### Density of states near the Fermi level and maximum atomic spin moment of films with (001) faces that contain iron

The table below gives the density of states near the Fermi level and maximum atomic spin moment of 9 films with (001) faces that contain iron. I calculated all values with PBE in FLEUR.

| crystal | crystal structure | film | DOS within 0.2 eV of the Fermi level (states/eV per atom) | max. spin moment of an atom (μB) |
|---|---|---|---|---|
| FeNiCuO3(001) | – | 13 Å, Cu at the surface | 0.472 | 3.70 |
| Fe2NiO3(001) | – | 13 Å, Fe at the surface | 0.726 | 3.59 |
| Fe(001) | bcc | 17.0 Å | 1.069 | 2.96 |
| FeCoNi(001) | – | 12 Å, Fe at the surface | 0.917 | 2.89 |
| FeCo(001) | Imma | 16.1 Å | 0.748 | 2.89 |
| FeCo2Ni2Ru(001) | – | 12 Å, Ru at the surface | 1.257 | 2.75 |
| MnFe2(001) | Fmmm | 6.0 Å | 1.353 | 2.27 |
| Ta2Fe(001) | – | 10 Å, Fe at the surface | 1.554 | 2.02 |
| Fe2NiW2(001) | – | 7 Å, W at the surface | 1.498 | 1.84 |

Of the crystals in the table, Ta2Fe(001) has the highest density of states near the Fermi level (1.554 states/eV per atom) and FeNiCuO3(001) the lowest (0.472 states/eV per atom). As a tendency, the maximum atomic spin moment and the density of states near the Fermi level run in opposite directions: the crystals whose maximum atomic spin moment is larger mostly have a density of states near the Fermi level that is lower. Compared with FeCo(001), Fe(001) has a larger maximum atomic spin moment, 2.96 μB against 2.89 μB. Its density of states near the Fermi level, however, is higher: 1.069 states/eV per atom for Fe(001) and 0.748 states/eV per atom for FeCo(001).